The following table contains calculated values: the maximum zone-centre phonon frequency without LO shift, minimum optical phonon frequency, density and elastic constant C13 of 7 crystals that contain lutetium, obtained with MACE-MPA-0 in MACE.

| crystal | structure | max. phonon at Γ, no LO shift (cm⁻¹) | min. optical phonon at Γ (cm⁻¹) | density (g/cm³) | C13 (GPa) |
|---|---|---|---|---|---|
| NaLuBiI | P4/mmm | 163.79 | 36.48 | 7.02 | 12.09 |
| LuAl2BO6 | R32 | 886.84 | -138.21 | 5.86 | 50.90 |
| La5LuO9 | R3 | 525.23 | 61.06 | 7.04 | 57.58 |
| LuFeBC | P4mm | 1053.27 | 32.87 | 9.03 | 81.87 |
| LuY2ScO6 | P3m1 | 623.70 | 71.70 | 6.33 | 101.02 |
| LuScO3 | P3m1 | 519.15 | 139.88 | 7.42 | 107.91 |
| LuNbC2 | R-3m | 598.25 | 126.43 | 9.47 | 146.05 |

On the whole, the crystals with the higher minimum optical phonon frequency are also those with the higher elastic constant C13. Compare NaLuBiI with LuAl2BO6. The minimum optical phonon frequency is higher for NaLuBiI (36.48 cm⁻¹, against -138.21 cm⁻¹), while the elastic constant C13 of NaLuBiI is lower (12.09 GPa, against 50.90 GPa). The minimum optical phonon frequency ranges from -138.21 cm⁻¹ for LuAl2BO6 to 139.88 cm⁻¹ for LuScO3.

Imaginary phonon frequencies are reported in the table as negative values. Any such value shows that the structure is not stable in this form.